Computed minimum direct gaps for crystals that contain barium

For 13 crystals that contain barium, the minimum direct gaps were calculated with LDA using GPAW 26.7.0 and are given below. Before these calculations, all structures had been relaxed with PBE. The column with the mean atomic mass follows from the formula alone.

| crystal | mean atomic mass (u) | minimum direct gap (eV) |
|---|---|---|
| Ba3Se2S (P-6m2) | 100.33 | 2.1 |
| Ba2BiSbO6 (R-3) | 70.14 | 2.5 |
| BaSnO2 (R3m) | 72.01 | 2.3 |
| BaZrO3 (cubic perovskite) | 55.31 | 3.3 |
| BaPbSO (R3m) | 98.15 | 1.8 |
| Ba3Ti2SnO9 (Pmm2) | 51.36 | 2.4 |
| BaSrSO (R3m) | 68.25 | 2.4 |
| BaCl2 (P-62m) | 69.41 | 4.3 |
| Ba2SrTi3O9 (P3m1) | 43.32 | 2.6 |
| BaTiO3 (cubic perovskite) | 46.64 | 1.8 |
| BaBr2 (P-62m) | 99.05 | 3.6 |
| BaNaHfBiO6 (F-43m) | 64.38 | 1.2 |
| Ba2ZrHfO6 (P4/mmm) | 64.04 | 3.4 |

The minimum direct gap does not follow the mean atomic mass in any clear way here. Among these crystals, the minimum direct gap is largest for BaCl2, at 4.3 eV, and smallest for BaNaHfBiO6, at 1.2 eV.